### Computed values of formation energy and band gap for crystals of space group P-42m

For 10 crystals of space group P-42m, the formation energy and band gap given below were calculated with LDA, using CP2K.

\begin{tabular}{lrr}
\hline
crystal & formation energy (eV/atom) & band gap (eV) \\
\hline
Ga4SbAsP2 & -0.283 & 0.248 \\
Ga5CuSe8 & -0.541 & 0.409 \\
In4SbAs2P & -0.161 & 0.000 \\
ZnAl2Te4 & -0.455 & 1.397 \\
Zn5CdP4 & 0.080 & 0.000 \\
Zn5CdSb4 & 0.200 & 0.000 \\
ScGa2InN4 & -0.890 & 1.857 \\
AlGaB2As4 & -0.025 & 0.659 \\
Al2HgTe4 & -0.377 & 1.045 \\
AlGa2InAs4 & -0.326 & 0.443 \\
\hline
\end{tabular}

The formation energy is highest for Zn5CdSb4, at 0.200 eV/atom, and lowest for ScGa2InN4, at -0.890 eV/atom. Crystals with a higher formation energy generally have a smaller band gap.

AlGaB2As4 and Ga4SbAsP2 are one exception. AlGaB2As4 has the higher formation energy of the two, -0.025 eV/atom compared with -0.283 eV/atom, while its band gap, 0.659 eV, is larger than that of Ga4SbAsP2, 0.248 eV. The 3 crystals that contain zinc have a mean formation energy of -0.058 eV/atom, the others a mean of -0.372 eV/atom.